The table below lists the net spin moments per atom of 9 crystals that contain titanium, calculated with PBEsol in SIESTA. Structural relaxation was carried out separately, with PBE, before the present calculations. The mean atomic mass listed in the table is not a calculated result. It follows directly from the chemical formula.

| crystal | mean atomic mass (u) | net moment per atom (μB) |
|---|---|---|
| HfTiWMoO8 (Pmmm) | 52.8 | 0.194 |
| YTi4Cu3O12 (Im-3) | 33.1 | 0.000 |
| TiCo4W (F-43m) | 77.9 | 0.237 |
| NaTiSi2O6 (C2/c) | 22.3 | 0.100 |
| Ti2TaVO8 (P1) | 38.0 | 0.167 |
| YTiO3 (Pnma) | 37.0 | 0.198 |
| HfTi2MoO8 (P2) | 41.5 | 0.146 |
| BaSrTiRuO6 (F-43m) | 47.0 | 0.199 |
| HfTi2Cr2N5 (R3m) | 44.8 | 0.421 |

In most cases, a crystal with a higher mean atomic mass also has a larger net spin moment per atom. The tendency does not hold for HfTiWMoO8 and HfTi2Cr2N5. Although the mean atomic mass of HfTiWMoO8 is higher (52.8 u, compared with 44.8 u), its net spin moment per atom of 0.194 μB is smaller than the 0.421 μB of HfTi2Cr2N5.

Whether each of these crystals can be made is not settled by such calculations, and several exist only on paper.